### Films with (001) faces: computed density of states near the Fermi level and work function

The table below covers 15 films with (001) faces. Its columns give the density of states near the Fermi level and work function. None of these values was measured. They come from PBEsol calculations in Quantum ESPRESSO 7.5.

| crystal | crystal structure | film | DOS within 0.2 eV of the Fermi level (states/eV per atom) | work function (eV) |
|---|---|---|---|---|
| BaSi(001) | Cmcm | 6.1 Å | 1.1 | 2.7 |
| NbIrSi(001) | Pnma | 3.6 Å | 1.1 | 4.3 |
| NbWSi4(001) | I4_1/amd | 4.0 Å | 1.0 | 4.4 |
| VNi2(001) | Immm | 18.8 Å | 1.0 | 5.0 |
| Nb2W4Mo3(001) | – | 14 Å, Nb at the surface | 0.9 | 4.0 |
| Nb2W(001) | Fmmm | 13.7 Å | 0.9 | 4.6 |
| Ti3Sn2Sb2(001) | C2/m | 5.4 Å | 0.9 | 4.4 |
| NaTl2Ag(001) | – | 8 Å, Ag at the surface | 0.7 | 3.9 |
| Al4Ni3(001) | C2/m | 4.5 Å | 0.6 | 4.5 |
| Ta2VC3(001) | Immm | 9.2 Å | 0.6 | 4.0 |
| NbAl12(001) | Im-3 | 11.4 Å | 0.4 | 4.2 |
| NbPS(001) | Immm | 11.9 Å | 0.3 | 5.1 |
| CuSn(001) | – | 7 Å, Sn at the surface | 0.3 | 3.8 |
| Au(001) | fcc | 10.2 Å | 0.3 | 5.2 |
| HfC(001) | rock salt | 20.7 Å | 0.1 | 4.2 |

Au(001) has the largest work function in the table, at 5.2 eV. BaSi(001) has the smallest work function, at 2.7 eV. Knowing the work function of a crystal in this table does not tell you much about its density of states near the Fermi level.